Using PBEsol in GPAW, we calculated the density of states near the Fermi level and formation energy of 12 crystals of space group R-3m, and the results are listed below. For mean atomic mass, the formula is all that is needed, so this column is not a calculated property.

```
crystal	DOS within 0.2 eV of the Fermi level (states/eV per atom)	formation energy (eV/atom)	mean atomic mass (u)
Be2GaCo4Ge	0.27	-0.358	49.51
Ga3Pb2S2	0.56	0.000	98.24
Sr2N	0.32	-0.613	63.08
Ga2TeSe	0.40	-0.317	86.50
NaAg4Sn2	0.39	-0.028	98.84
CoRuMo4	1.41	0.712	90.63
RuMoN2	0.68	0.177	56.26
Ag2PSe	0.50	0.176	81.42
Al4CdPt	0.31	-0.345	69.24
Rb3Lu2P3	0.44	-0.412	87.41
ZrNiSi4	0.27	-0.481	43.71
TaNbAs2	0.84	-0.156	105.92
```

On the whole, formation energy and density of states near the Fermi level go together here: where the formation energy is higher, the density of states near the Fermi level is usually higher too. Exceptions exist. For Ag2PSe, the formation energy is 0.176 eV/atom and the density of states near the Fermi level 0.50 states/eV per atom, for TaNbAs2 they are -0.156 eV/atom and 0.84 states/eV per atom, so the formation energy of Ag2PSe is higher while its density of states near the Fermi level is lower.